Results for crystals that contain arsenic (formation energy and minimum direct gap)

Here are 13 crystals that contain arsenic. For each I give the formation energy and minimum direct gap as I calculated them at the r2SCAN level with the unnamed plane-wave code.

<table>
<tr><th>crystal</th><th>structure</th><th>formation energy (eV/atom)</th><th>minimum direct gap (eV)</th></tr>
<tr><td>AlGa2SbAs2</td><td>Pm</td><td>-0.398</td><td>0.6</td></tr>
<tr><td>In5AsP3N</td><td>Imm2</td><td>-0.229</td><td>0.2</td></tr>
<tr><td>GaB4As5</td><td>Cm</td><td>-0.070</td><td>1.0</td></tr>
<tr><td>AlGa3Sb2As2</td><td>Cmm2</td><td>-0.335</td><td>0.5</td></tr>
<tr><td>Al2Ga3Sb4As</td><td>Imm2</td><td>-0.276</td><td>0.7</td></tr>
<tr><td>Al7Sb3As4</td><td>R3m</td><td>-0.434</td><td>1.0</td></tr>
<tr><td>LuScAs2O8</td><td>I-4m2</td><td>-2.524</td><td>4.7</td></tr>
<tr><td>Al6SbAs3P2</td><td>Cm</td><td>-0.578</td><td>1.9</td></tr>
<tr><td>AlAs</td><td>wurtzite</td><td>-0.628</td><td>2.3</td></tr>
<tr><td>SbAsO4</td><td>Pnna</td><td>-1.346</td><td>2.9</td></tr>
<tr><td>In5As4P</td><td>Cm</td><td>-0.387</td><td>0.3</td></tr>
<tr><td>AlGa3As3P</td><td>Pmm2</td><td>-0.517</td><td>1.5</td></tr>
<tr><td>Al2Ga2SbAs3</td><td>Amm2</td><td>-0.436</td><td>0.5</td></tr>
</table>

The spread in formation energy is set by GaB4As5, at -0.070 eV/atom, and LuScAs2O8, at -2.524 eV/atom. As far as I can see, minimum direct gap tends to drop as formation energy rises in this set. I'd point out GaB4As5 and In5As4P as a counterexample. GaB4As5 has a formation energy of -0.070 eV/atom and In5As4P one of -0.387 eV/atom, while their minimum direct gaps are 1.0 eV and 0.3 eV, so the minimum direct gap of GaB4As5 is larger.